The table below lists the outward shift of the neighbours and gap between filled and empty levels of 11 point defects in crystals that contain sulfur, calculated with PBEsol in VASP 6.6.1.

\begin{tabular}{lrrrr}
\hline
crystal & crystal structure & defect & mean outward shift of neighbours (Å) & gap between filled and empty levels (eV) \\
\hline
Zn5Cd3Se4S4 & Cm & Cd vacancy (site 3 of 3), cell of 31 atoms & -0.199 & 0.0 \\
ZrSnSe2S2 & Cm & S-on-Sn antisite, cell of 24 atoms & -0.130 & 0.0 \\
Ti2SO & Imm2 & O vacancy, cell of 31 atoms & 0.078 & 0.1 \\
Zn4HgSe2S3 & R3m & Hg-on-Zn antisite (site 4 of 4), cell of 30 atoms & 0.174 & 0.1 \\
Cd2SeS & P3m1 & Se-on-S antisite (site 1 of 2), cell of 32 atoms & 0.078 & 0.6 \\
Mg2Zn4Te3S3 & P3m1 & S-on-Te antisite (site 2 of 3), cell of 36 atoms & -0.236 & 0.7 \\
Zn2CdSeS2 & P3m1 & Se vacancy, cell of 23 atoms & -0.141 & 1.2 \\
CdS & P6\_3mc & S vacancy (site 1 of 2), cell of 31 atoms & -0.328 & 1.2 \\
Mg6TeSe3S2 & P3m1 & Se vacancy (site 3 of 3), cell of 47 atoms & -0.249 & 1.4 \\
Mg3ZnS3O & Amm2 & Mg-on-Zn antisite, cell of 32 atoms & 0.064 & 2.2 \\
Li2AlInS4 & I-4 & In-on-Al antisite, cell of 32 atoms & 0.189 & 2.7 \\
\hline
\end{tabular}

In this set, knowing the outward shift of the neighbours of a crystal says little about its gap between filled and empty levels. At the top of the outward shift of the neighbours range sits the In-on-Al antisite in Li2AlInS4 with 0.189 Å. At the bottom is the S vacancy in CdS with -0.328 Å.